### Data brief on crystals that contain aluminium: maximum zone-centre phonon frequency without LO shift, volume per atom and formation energy

The table holds calculated maximum zone-centre phonon frequency without LO shift, volume per atom and formation energy for 10 crystals that contain aluminium. All runs used SevenNet-0 in SevenNet 0.13.0.

| crystal | max. phonon at Γ, no LO shift (cm⁻¹) | volume per atom (Å³) | formation energy (eV/atom) |
|---|---|---|---|
| YAl7N8 (Cmmm) | 876.08 | 9.3 | -1.173 |
| Zn2Al3GaO8 (R-3m) | 710.00 | 10.0 | -2.442 |
| NbAlO4 (Pbcn) | 809.23 | 10.4 | -2.772 |
| AlCu4Si (P-6m2) | 315.69 | 12.5 | -0.092 |
| LiHf2AlO6 (P4/mmm) | 810.01 | 13.1 | -2.423 |
| LaSc2AlO6 (P4/mmm) | 672.17 | 13.5 | -2.564 |
| AlNiCuAg (F-43m) | 226.89 | 13.6 | -0.158 |
| AlCuAgPt (F-43m) | 208.72 | 15.0 | -0.344 |
| AlInS3 (R-3) | 341.04 | 20.1 | -0.757 |
| PrMg2Al2 (P4/nmm) | 345.96 | 23.5 | -0.185 |

I find the highest maximum zone-centre phonon frequency without LO shift for YAl7N8 (876.08 cm⁻¹) and the lowest for AlCuAgPt (208.72 cm⁻¹). As a rule, the formation energy is lower where the maximum zone-centre phonon frequency without LO shift is higher, with some exceptions. I note an exception in YAl7N8 and LaSc2AlO6. The maximum zone-centre phonon frequency without LO shift is 876.08 cm⁻¹ for YAl7N8 and 672.17 cm⁻¹ for LaSc2AlO6, and the formation energy is -1.173 eV/atom and -2.564 eV/atom, so the formation energy of YAl7N8 is higher. The tendency also fails for AlCu4Si and AlCuAgPt. I get 315.69 cm⁻¹ and 208.72 cm⁻¹ for the maximum zone-centre phonon frequency without LO shift, so AlCu4Si has the higher maximum zone-centre phonon frequency without LO shift, but I get -0.092 eV/atom and -0.344 eV/atom for the formation energy, so its formation energy is higher. The 3 crystals that contain copper have a mean maximum zone-centre phonon frequency without LO shift of 250.43 cm⁻¹. The others average 652.07 cm⁻¹.